## Change in volume per atom, maximum gap near the Fermi level and distance to the site's neighbours calculated for point defects in crystals that contain zirconium

Here we turn to 18 point defects in crystals that contain zirconium, whose change in volume per atom, maximum gap near the Fermi level and distance to the site's neighbours were calculated with PBEsol. All calculations were made in the unnamed plane-wave code, and the table below sets out the results.

\begin{tabular}{lrrrrr}
\hline
crystal & crystal structure & defect & change in volume (\%) & max. gap near the Fermi level (eV) & mean distance to neighbours (Å) \\
\hline
BaZrO3 & cubic perovskite & 16.7\% P & 11.28 & 0.823 & 2.60 \\
Ba2ZrTiO6 & Fm-3m & Cl-doped, cell of 40 atoms & 3.12 & 2.303 & 2.34 \\
Sr2ZrHfO6 & I4/m & Cl-doped, cell of 40 atoms & 2.68 & 3.741 & 2.43 \\
ZrVF6 & Fm-3m & Mo-doped, cell of 32 atoms & 1.58 & 0.402 & 2.05 \\
ZrHf2TiO8 & C222 & S-doped, cell of 48 atoms & 1.13 & 2.297 & 2.42 \\
ZrSiC2 & R3m & Al-doped, cell of 28 atoms & 1.05 & 1.099 & 2.11 \\
ZrTi3O8 & P2 & N-doped, cell of 24 atoms & 0.98 & 1.711 & 2.03 \\
Ba2ZrHfO6 & P4/mmm & 8.33\% F & 0.89 & 3.372 & 2.24 \\
Zr3TiO8 & P-43m & Hf-doped, cell of 48 atoms & 0.70 & 3.479 & 1.99 \\
BaZr2SnO6 & Pmm2 & Al-doped, cell of 40 atoms & 0.66 & 2.711 & 1.84 \\
ZrTiPb2O6 & Pmm2 & N-doped, cell of 40 atoms & 0.21 & 1.786 & 2.07 \\
Zr2AuIrSn2 & R3m & Ru-doped, cell of 24 atoms & -0.01 & 1.164 & 2.70 \\
BaSrZrTiO6 & P4\_2/m & Hf-doped, cell of 40 atoms & -0.17 & 2.492 & 2.07 \\
ZrHfTi2O8 & Cmm2 & 25\% V & -0.77 & 1.424 & 1.94 \\
ZrO2 & Pca2\_1 & 12.5\% Nb & -0.90 & 3.155 & 2.11 \\
ZrHf3O8 & P-4m2 & 8.33\% Si & -1.10 & 4.186 & 1.69 \\
Zr2HfSnS2O6 & Fmm2 & Nb-doped, cell of 24 atoms & -1.62 & 1.581 & 1.93 \\
Zr2HfTiO8 & C222 & 25\% V & -2.83 & 2.217 & 1.96 \\
\hline
\end{tabular}

If one sorts the table by change in volume per atom, the maximum gap near the Fermi level shows no clear pattern along the list. The maximum gap near the Fermi level spans a range from 0.402 eV for Mo-doped ZrVF6 up to 4.186 eV for ZrHf3O8 with 8.33% Si. Averaged over the 15 crystals that contain oxygen, the maximum gap near the Fermi level comes to 2.485 eV, compared with 0.888 eV for the rest.